## Notes on formation energy and density of states near the Fermi level of crystals of space group Pm that contain silicon

For 11 crystals of space group Pm that contain silicon I calculated the formation energy and density of states near the Fermi level with PBE, using SIESTA 5.4.2. The results are in the table.

| crystal | formation energy (eV/atom) | DOS within 0.2 eV of the Fermi level (states/eV per atom) |
|---|---|---|
| CoNi2IrSi4 | -0.5391 | 0.38 |
| Pd4Ir2SiGe2 | -0.3861 | 0.42 |
| Si3GeSnC3 | 0.4782 | 0.21 |
| Pt3IrSi2Ge2 | -0.5483 | 0.27 |
| VNiSiGe | -0.1790 | 0.49 |
| NiPdSi4Ge2 | -0.0431 | 0.29 |
| Mg3In3Si2 | 0.0767 | 0.37 |
| NiCu2PtSi4 | -0.2202 | 0.34 |
| Ta3NiSi4 | -0.3303 | 0.45 |
| PdPt2IrSi4 | -0.6250 | 0.25 |
| Ti4AlSiC2 | -0.6514 | 0.45 |

Of all entries, Si3GeSnC3 comes out with the highest formation energy (0.4782 eV/atom). The lowest formation energy is that of Ti4AlSiC2, at -0.6514 eV/atom. There is no clear tendency linking formation energy and density of states near the Fermi level among these entries. I split the table: the 4 crystals that contain iridium average -0.5246 eV/atom in formation energy, the remaining ones -0.1242 eV/atom.